### Calculated densities of states near the Fermi level for crystals that contain sulfur

Listed here are 7 crystals that contain sulfur together with their densities of states near the Fermi level, which were obtained from LDA calculations in FLEUR. All crystal structures were relaxed beforehand with rev-vdW-DF2. Unlike the other columns, the mean atomic mass comes from the formula alone, not from the calculations.

```
crystal,structure,mean atomic mass (u),DOS within 0.2 eV of the Fermi level (states/eV per atom)
NbWSe3S,P3m1,90.95,0.496
NbVSe2S2,P-3m1,60.99,0.675
MnSeS,P2/m,55.32,0.644
NbCrSe2S2,P2/m,61.16,0.513
WSnSe2S2,P3m1,87.44,0.240
HfMoTe2S2,P3m1,98.96,0.415
Pt3Se4S2,C2/m,107.25,0.170
```

Crystals with a higher mean atomic mass tend to have a lower density of states near the Fermi level. One deviation concerns NbWSe3S and WSnSe2S2, where the mean atomic mass is higher for NbWSe3S (90.95 u, compared with 87.44 u for WSnSe2S2) but the density of states near the Fermi level of NbWSe3S (0.496 states/eV per atom) is higher than that of WSnSe2S2 (0.240 states/eV per atom).

Across the table, the density of states near the Fermi level ranges from 0.170 states/eV per atom for Pt3Se4S2 to 0.675 states/eV per atom for NbVSe2S2. The 3 crystals that contain niobium have a mean density of states near the Fermi level of 0.561 states/eV per atom, compared with 0.367 states/eV per atom for the rest.